Maximum atomic spin moments across crystals of space group P-3 that contain oxygen

Here are 13 crystals of space group P-3 that contain oxygen with their maximum atomic spin moments. These values come from r2SCAN calculations run in VASP. The crystal structures were relaxed beforehand with PBE+U, not with the method used for these values. The mean atomic mass is listed for reference. It is fixed by the composition, not computed.

| crystal | max. spin moment of an atom (μB) | mean atomic mass (u) |
|---|---|---|
| CsNiMo2O8 | 1.83 | 42.62 |
| SrFe2Ge2O8 | 4.05 | 36.35 |
| BaMn2P2O8 | 4.53 | 33.63 |
| K14Mn2O9 | 4.40 | 32.05 |
| SrMn2P2O8 | 4.53 | 29.80 |
| KLi2Mn6O12 | 3.46 | 27.36 |
| K6Na8Mn2O9 | 4.39 | 26.89 |
| CaNi2P2O8 | 1.71 | 26.72 |
| Na4Mn5O12 | 3.00 | 26.60 |
| NaLi2V6O12 | 1.50 | 25.45 |
| Na2Li2V5O12 | 1.65 | 24.12 |
| Li4Cr5O12 | 2.33 | 22.84 |
| Li4Ti3V2O12 | 1.06 | 22.15 |

Splitting the table helps here: 6 crystals contain manganese, with a mean maximum atomic spin moment of 4.05 μB, while the others average 2.02 μB. On the whole, maximum atomic spin moment and mean atomic mass rise together here. Where the maximum atomic spin moment is larger, the mean atomic mass is usually higher as well. Compare K6Na8Mn2O9 with CsNiMo2O8. Although K6Na8Mn2O9 has the larger maximum atomic spin moment, 4.39 μB against 1.83 μB, its mean atomic mass of 26.89 u is lower than that of CsNiMo2O8, 42.62 u. Likewise, SrMn2P2O8 does not follow the pattern when compared with SrFe2Ge2O8. Its maximum atomic spin moment is larger, at 4.53 μB against 4.05 μB, while its mean atomic mass, at 29.80 u, is lower than that of SrFe2Ge2O8, which is 36.35 u.